For 9 crystals of three elements I computed the volume per atom and formation energy with r2SCAN in VASP 6.6.1. The table gives the results. The mean atomic mass requires no calculation beyond the formula itself.

| crystal | mean atomic mass (u) | volume per atom (Å³) | formation energy (eV/atom) |
|---|---|---|---|
| TaNb5N6 (P-6) | 60.79 | 11.448 | -1.39 |
| Zn2HgO3 (P3m1) | 63.22 | 13.487 | -1.13 |
| IrRu3O8 (Cmmm) | 51.95 | 10.508 | -1.16 |
| ZnSnAs2 (Ama2) | 83.48 | 25.318 | -0.24 |
| LiZnGa2 (P2/m) | 52.94 | 15.502 | -0.13 |
| TiVO4 (I4_1md) | 27.13 | 10.150 | -2.99 |
| ZnSnS2 (Pmmm) | 62.05 | 20.330 | -0.47 |
| PbSeS (P4/mbm) | 106.08 | 25.539 | -0.41 |
| TiIrO3 (R3c) | 57.62 | 10.816 | -1.87 |

Crystals with a larger volume per atom mostly have a higher mean atomic mass as well. This does not hold for LiZnGa2 and TaNb5N6. With 15.502 Å³ against 11.448 Å³, LiZnGa2 has the larger volume per atom, yet its mean atomic mass is lower: 52.94 u against 60.79 u. Of all entries, PbSeS shows the largest volume per atom, at 25.539 Å³, while the smallest volume per atom belongs to TiVO4, at 10.150 Å³.